### Surface energy and mean nearest-neighbour distance for films that contain chromium

For 9 films that contain chromium we calculated the surface energy and mean nearest-neighbour distance with PET-OMat-S in UPET. The values are set out in the following table.

```
crystal        crystal structure    film  surface energy (J/m²)  mean nearest-neighbour distance (Å)
CrAuS2(11-20)               R-3m   3.6 Å                  0.428                                 2.28
CrGeTe2(001)                Pnnm   6.1 Å                  0.433                                 2.82
HfCrW2N2(110)               P4mm   6.4 Å                  1.751                                 2.09
TaCrO4(100)                 Cmmm   9.7 Å                  1.997                                 1.93
Cr3Si(110)                 Fm-3m   8.0 Å                  2.242                                 2.44
CrNi3(100)                I4/mmm   5.2 Å                  2.607                                 2.45
CrMo2(110)                I4/mmm   4.3 Å                  2.636                                 2.40
CrFe4(100)                  C2/m  11.4 Å                  2.756                                 2.38
CrFe2(10-10)               P-3m1   6.9 Å                  2.880                                 2.38
```

Of the crystals listed, CrFe2(10-10) has the highest surface energy (2.880 J/m²) and CrAuS2(11-20) the lowest (0.428 J/m²). The mean nearest-neighbour distance and the surface energy do not appear to be related in any consistent way here.